**Computed minimum optical phonon frequency, mean nearest-neighbour distance and bulk modulus across crystals that contain oxygen**

The table below lists minimum optical phonon frequency, mean nearest-neighbour distance and bulk modulus for 7 crystals that contain oxygen, all calculated with rigid-ion Morse in LAMMPS.

| crystal | structure | min. optical phonon at Γ (cm⁻¹) | mean nearest-neighbour distance (Å) | bulk modulus (GPa) |
|---|---|---|---|---|
| MgZn5O6 | P31m | 115.5 | 1.9631 | 144.8 |
| BaCaSn2O6 | Fm-3m | −127.2 | 2.2058 | 155.8 |
| Ba2MnO3 | C2/c | 39.9 | 2.2613 | 60.1 |
| Sr2MnO3 | C2/c | 36.4 | 2.1820 | 63.0 |
| Ba2TiSnO6 | P4/mmm | 108.4 | 2.1731 | 158.4 |
| Li8TiGeO8 | Amm2 | 112.4 | 1.8598 | 107.4 |
| ZrTiO4 | I-4m2 | 210.4 | 1.9748 | 193.9 |

ZrTiO4 has the highest minimum optical phonon frequency here (210.4 cm⁻¹), and BaCaSn2O6 the lowest (−127.2 cm⁻¹). Crystals with a larger mean nearest-neighbour distance mostly have a lower minimum optical phonon frequency, though not in every case. Compare ZrTiO4 with Li8TiGeO8: ZrTiO4 has the larger mean nearest-neighbour distance, 1.9748 Å against 1.8598 Å, while its minimum optical phonon frequency of 210.4 cm⁻¹ is higher than the 112.4 cm⁻¹ of Li8TiGeO8. The 3 crystals that contain titanium have a mean minimum optical phonon frequency of 143.7 cm⁻¹, the others one of 16.1 cm⁻¹. A negative entry in the phonon table is how an imaginary frequency is usually listed, and an imaginary mode means the structure is not stable in this form. As with any calculation of this kind, it is not clear from these results whether all of these crystals can be made. Some have never been made.